Take 15 crystals of space group P-42m. Their lattice parameter c and mean nearest-neighbour distance, as listed below, were obtained from PET-OMAD-S+D3(BJ) calculations in UPET 0.3.1.

| crystal | c (Å) | mean nearest-neighbour distance (Å) |
|---|---|---|
| GaInB2N4 | 4.42 | 1.73 |
| Al2GaInN4 | 4.53 | 1.93 |
| ScAl2GaN4 | 4.53 | 1.93 |
| YScAl2N4 | 4.61 | 1.98 |
| ScAl2InN4 | 4.70 | 1.96 |
| Sc2GaInN4 | 4.72 | 2.02 |
| Y2GaInN4 | 4.84 | 2.07 |
| AlGa2BP4 | 5.13 | 2.13 |
| AlGaB2P4 | 5.15 | 2.09 |
| ZnGa2S4 | 5.24 | 2.28 |
| Ga4SbAs2P | 5.65 | 2.41 |
| Al4SbAs2P | 5.69 | 2.43 |
| In2CdSe4 | 5.77 | 2.59 |
| AlGaIn2As4 | 5.85 | 2.49 |
| In4SbAs2P | 6.07 | 2.59 |

Now compare the lattice parameter c with the mean nearest-neighbour distance. Crystals whose lattice parameter c is larger mostly have a larger mean nearest-neighbour distance too. This is a tendency, not a strict rule. Compare ScAl2InN4 with YScAl2N4. The lattice parameter c is 4.70 Å for ScAl2InN4 and 4.61 Å for YScAl2N4. The mean nearest-neighbour distance is 1.96 Å for ScAl2InN4 and 1.98 Å for YScAl2N4. So here the trend breaks, since the mean nearest-neighbour distance of ScAl2InN4 is smaller. Now split the table. 7 crystals contain nitrogen. Their mean lattice parameter c is 4.62 Å. The others average 5.57 Å.